### Crystals of the NiAs type that contain silicon compared by density of states near the Fermi level, lattice parameter c and mean nearest-neighbour distance

Here we look at 7 crystals of the NiAs type that contain silicon. For each one, the table gives the density of states near the Fermi level, lattice parameter c and mean nearest-neighbour distance, calculated with PBEsol using GPAW.

| crystal | DOS within 0.2 eV of the Fermi level (states/eV per atom) | c (Å) | mean nearest-neighbour distance (Å) |
|---|---|---|---|
| MnSi | 0.929 | 7.06 | 2.363 |
| FeSi | 0.903 | 7.00 | 2.345 |
| RuSi | 0.542 | 5.92 | 2.415 |
| CoSi | 0.500 | 4.98 | 2.303 |
| NiSi | 0.420 | 4.75 | 2.337 |
| PtSi | 0.350 | 5.28 | 2.516 |
| SiC | 0.114 | 4.74 | 2.033 |

The largest lattice parameter c belongs to MnSi (7.06 Å), and the smallest to SiC (4.74 Å). As a general tendency, the density of states near the Fermi level is higher where the lattice parameter c is larger. The trend is not followed by PtSi and CoSi. The lattice parameter c of PtSi is larger (5.28 Å, against 4.98 Å for CoSi), while the density of states near the Fermi level of PtSi, at 0.350 states/eV per atom, is lower than the 0.500 states/eV per atom of CoSi.